### Exercise: elastic constant C13, shear modulus, elastic constant C44 and mean nearest-neighbour distance for a set of crystals that contain indium

For this exercise we take 7 crystals that contain indium and tabulate their elastic constant C13, shear modulus, elastic constant C44 and mean nearest-neighbour distance. Every value was calculated with PBE, using CP2K.

| crystal | structure | C13 (GPa) | shear modulus (GPa) | C44 (GPa) | mean nearest-neighbour distance (Å) |
|---|---|---|---|---|---|
| GaIn2Sb3 | P3m1 | 21 | 21.3 | 19.2 | 2.793 |
| GaInAs2 | P3m1 | 26 | 29.3 | 24.8 | 2.560 |
| CsInPb2F6 | R3 | 13 | 9.0 | 12.2 | 2.507 |
| LaIn2N3 | P-3m1 | 79 | 55.8 | 53.9 | 2.453 |
| Sc2InBiN4 | P4/mmm | 93 | 94.6 | 85.9 | 2.375 |
| InBSbP | R3m | 31 | 44.2 | 35.9 | 2.213 |
| ScGaIn2O6 | P-6m2 | 101 | 65.2 | 72.6 | 2.063 |

Crystals with a larger mean nearest-neighbour distance tend, on the whole, to have a lower elastic constant C13. Compare GaIn2Sb3 with CsInPb2F6: GaIn2Sb3 has the larger mean nearest-neighbour distance, 2.793 Å as against 2.507 Å, and yet its elastic constant C13 (21 GPa) is higher than that of CsInPb2F6 (13 GPa). The largest mean nearest-neighbour distance in the table belongs to GaIn2Sb3, at 2.793 Å, and the smallest to ScGaIn2O6, at 2.063 Å.